The table below lists the band gaps of 11 crystals of three elements, calculated with HSE06 in VASP. The geometries come from an earlier relaxation with rVV10. The mean atomic mass is not a result of the calculations. It follows directly from the chemical formula.

| crystal | mean atomic mass (u) | band gap (eV) |
|---|---|---|
| B2AsN (P-6m2) | 27.64 | 0.00 |
| CrCu2S4 (P-42m) | 43.90 | 1.12 |
| Ga2CuS4 (P-3m1) | 47.32 | 0.00 |
| B2SbN (P-6m2) | 39.35 | 0.00 |
| Mo4TeS7 (P3m1) | 61.32 | 0.37 |
| ZnPbS2 (P3m1) | 84.17 | 1.39 |
| ZnPbTe2 (P3m1) | 131.94 | 0.91 |
| ZnPbSe2 (P3m1) | 107.63 | 1.13 |
| BSbN2 (P-6m2) | 40.15 | 0.00 |
| InBN2 (P-6m2) | 38.41 | 0.00 |
| CrSBr (Pmmn) | 54.65 | 1.64 |

If the crystals are compared in pairs, the one with the larger band gap usually also has the higher mean atomic mass. Compare CrSBr with ZnPbTe2: CrSBr has the larger band gap (1.64 eV against 0.91 eV) but the lower mean atomic mass (54.65 u against 131.94 u). CrCu2S4 and Mo4TeS7 also go against the trend. The band gap of CrCu2S4 is larger than that of Mo4TeS7 (1.12 eV and 0.37 eV respectively), but the mean atomic mass of CrCu2S4, at 43.90 u, is lower than the 61.32 u found for Mo4TeS7. The 4 crystals that contain boron have a mean band gap of 0.00 eV, compared with 0.94 eV for the others. The series ZnPbS2 1.39 eV, ZnPbSe2 1.13 eV, ZnPbTe2 0.91 eV differs in one element only, taken successively down its group. Along it, the band gap falls each time.